Calculated effective electron mass and effective hole mass for 10 crystals of space group Pmm2 (rev-vdW-DF2, VASP). The mean atomic mass is not a calculated result but follows from the formula.

| crystal | electron mass (mₑ) | hole mass (mₑ) | mean atomic mass (u) |
|---|---|---|---|
| SiH5CBrN2Cl2 | 0.31 | 0.2 | 19 |
| AlB7As8 | 0.32 | 0.4 | 44 |
| Al3Ga5N8 | 0.22 | 0.4 | 34 |
| AlBAs2 | 0.40 | 0.5 | 47 |
| AlBP2 | 0.43 | 0.5 | 25 |
| MgSn3O4 | 0.44 | 0.7 | 56 |
| NbInPb2O6 | 0.45 | 0.7 | 72 |
| NbReW2S8 | 0.67 | 0.8 | 75 |
| NbReW2Se8 | 0.62 | 1.0 | 107 |
| AlBN2 | 0.48 | 1.6 | 16 |

There is a general tendency here for a larger effective electron mass to go with a larger effective hole mass. Against the trend, NbReW2S8 has an effective hole mass of 0.8 mₑ, smaller than the 1.6 mₑ of AlBN2, even though its effective electron mass of 0.67 mₑ is larger than the 0.48 mₑ of AlBN2. AlBN2 has the largest effective hole mass, at 1.6 mₑ. SiH5CBrN2Cl2 has the smallest, at 0.2 mₑ.